Maximum gap near the Fermi level and maximum atomic spin moment of point defects in crystals that contain oxygen

Each row is one of 6 point defects in crystals that contain oxygen. The columns give the maximum gap near the Fermi level and maximum atomic spin moment. These are calculated values (revPBE, Quantum ESPRESSO 7.5). Before these calculations, the structures were relaxed with a different method, PBEsol.

| crystal | crystal structure | defect | max. gap near the Fermi level (eV) | max. spin moment of an atom (μB) |
|---|---|---|---|---|
| YAlO3 | R-3c | 25% Cd | 4.438 | 0.11 |
| YNbO4 | P2/c | H interstitial, cell of 25 atoms | 3.316 | 0.25 |
| Sr2HfTiO6 | I4/m | 16.7% N | 1.705 | 0.54 |
| SiGeO4 | Cmmm | 12.5% N, −1% biaxial strain in the (001) plane | 2.039 | 0.56 |
| ZrO2 | P4_2/nmc | Zr vacancy, cell of 23 atoms | 3.255 | 0.64 |
| MnCr2O4 | I4_1md | P-doped, cell of 28 atoms | 0.214 | 3.74 |

The maximum gap near the Fermi level spans from 0.214 eV for P-doped MnCr2O4 to 4.438 eV for YAlO3 with 25% Cd. As a rule, a larger maximum atomic spin moment comes with a smaller maximum gap near the Fermi level. There may be exceptions. The trend is not strict. For the Zr vacancy in ZrO2 the maximum atomic spin moment is 0.64 μB, for Sr2HfTiO6 with 16.7% N it is 0.54 μB. So the Zr vacancy in ZrO2 has the larger maximum atomic spin moment. But the maximum gap near the Fermi level of the Zr vacancy in ZrO2 (3.255 eV) is larger than that of Sr2HfTiO6 with 16.7% N (1.705 eV).